A table of minimum direct gap, ionisation energy and electron affinity for films that contain phosphorus

Below are 7 films that contain phosphorus. For each one the table gives the minimum direct gap, ionisation energy and electron affinity, as calculated with HSE06 in the unnamed code.

| crystal | crystal structure | film | minimum direct gap (eV) | ionisation energy (eV) | electron affinity (eV) |
|---|---|---|---|---|---|
| Ca2PN3(001) | Cmce | 11.2 Å | 3.45 | 4.701 | 1.251 |
| LaZnPO(100) | P4/nmm | 10.0 Å | 1.92 | 4.170 | 2.488 |
| Sr2ZnBiP(010) | P2_1/m | 6.7 Å | 1.16 | 4.058 | 2.901 |
| ZnP2(100) | Pna2_1 | 4.6 Å | 2.55 | 5.391 | 3.117 |
| MgZn2P2(11-20) | P-3m1 | 7.8 Å | 1.63 | 4.998 | 3.373 |
| ZnAlPS(11-20) | R3m | 9.6 Å | 2.78 | 6.337 | 3.773 |
| AlSiP3(001) | Pnma | 9.1 Å | 1.15 | 5.589 | 4.757 |

- The highest ionisation energy in the table belongs to ZnAlPS(11-20) (6.337 eV). The lowest ionisation energy belongs to Sr2ZnBiP(010) (4.058 eV).
- In most cases, the crystals with a larger electron affinity also show a higher ionisation energy.
- Counterexample: Sr2ZnBiP(010), electron affinity 2.901 eV, ionisation energy 4.058 eV, against Ca2PN3(001), electron affinity 1.251 eV, ionisation energy 4.701 eV. The electron affinity is larger for Sr2ZnBiP(010), the ionisation energy lower.